Here we collect mean nearest-neighbour distance, Fermi velocity, density of states near the Fermi level and density of 11 elemental crystals, each value calculated with PBE+D3(BJ) using Quantum ESPRESSO.

```
crystal,structure,mean nearest-neighbour distance (Å),mean Fermi velocity (×10⁵ m/s),DOS within 0.2 eV of the Fermi level (states/eV per atom),density (g/cm³)
Cu,hcp,2.507,10.1,0.322,9.4
S,Cmmm,2.541,14.9,0.437,3.2
Sb,bcc,3.229,14.6,0.603,7.8
Sb,hcp,3.275,11.3,0.665,7.7
Al,hcp,2.803,14.7,0.412,2.8
Cu,fcc,2.515,10.9,0.296,9.4
Bi,Pm-3m,3.226,17.1,0.536,10.3
Sn,I4_1/amd,3.029,12.8,0.472,7.3
Au,fcc,2.898,13.5,0.283,19.0
K,bcc,4.475,8.4,0.726,0.9
Te,Pm-3m,3.148,15.6,0.562,6.8
```

K has the largest mean nearest-neighbour distance in the table, at 4.475 Å, and Cu (hcp) the smallest, at 2.507 Å. The density of states near the Fermi level and the mean nearest-neighbour distance tend to rise together here: a higher density of states near the Fermi level usually comes with a larger mean nearest-neighbour distance. Cu (hcp) and Au do not fit the tendency. With the higher density of states near the Fermi level (0.322 states/eV per atom against 0.283 states/eV per atom), Cu (hcp) still has the smaller mean nearest-neighbour distance (2.507 Å against 2.898 Å).